Density of states near the Fermi level and defect formation energy of point defects in crystals that contain tantalum: calculated values

The following table gives calculated values of the density of states near the Fermi level and defect formation energy for 10 point defects in crystals that contain tantalum. All calculations were carried out with r2SCAN in the unnamed code.

```
crystal,crystal structure,defect,DOS within 0.4 eV of the Fermi level (states/eV per atom),defect formation energy (eV)
Ta2VN3,P3,"V vacancy (3-fold site), cell of 35 atoms",0.24,4.774
ZrTaC2,R-3m,"Ta vacancy, cell of 27 atoms",0.22,6.424
TaWMo,I4mm,"Ta vacancy, cell of 26 atoms",0.60,5.256
TaN,WC type,"B interstitial, −2.4% biaxial strain in the (0001) plane, cell of 37 atoms",0.20,6.686
Ta3W4,R3,"W vacancy (site 2 of 2), cell of 34 atoms",0.65,4.167
HfTa2C3,Immm,"Hf vacancy, cell of 29 atoms",0.22,5.340
TaW5Mo2,Pm,"W vacancy (next to 1 Mo, 1 Ta and 6 W), cell of 31 atoms",0.49,4.106
Ba2NaTa3O9,P-3m1,"Ta interstitial, cell of 31 atoms",0.22,6.875
TiTaC,Imma,"Ta vacancy, cell of 23 atoms",0.57,4.294
TiTaAl2,C2/m,"Ta-on-Al antisite (next to 4 Al, 4 Ta and 4 Ti), cell of 36 atoms",0.57,0.964
```

The defect formation energy ranged from 0.964 eV for the Ta-on-Al antisite in TiTaAl2 to 6.875 eV for the Ta interstitial in Ba2NaTa3O9. As a tendency, the defect formation energy decreased across the table as the density of states near the Fermi level increased. An exception was found in the Ta vacancy in TaWMo and the W vacancy in TaW5Mo2. Although the density of states near the Fermi level was higher for the Ta vacancy in TaWMo (0.60 states/eV per atom) than for the W vacancy in TaW5Mo2 (0.49 states/eV per atom), the defect formation energy of the Ta vacancy in TaWMo was higher: 5.256 eV against 4.106 eV. The W vacancy in Ta3W4 and the Ta-on-Al antisite in TiTaAl2 also ran against the tendency. The W vacancy in Ta3W4 had the higher density of states near the Fermi level, 0.65 states/eV per atom against 0.57 states/eV per atom, but its defect formation energy was higher, 4.167 eV compared with 0.964 eV.

The defects were neutral, and their energies referred to atoms exchanged with the pure elements.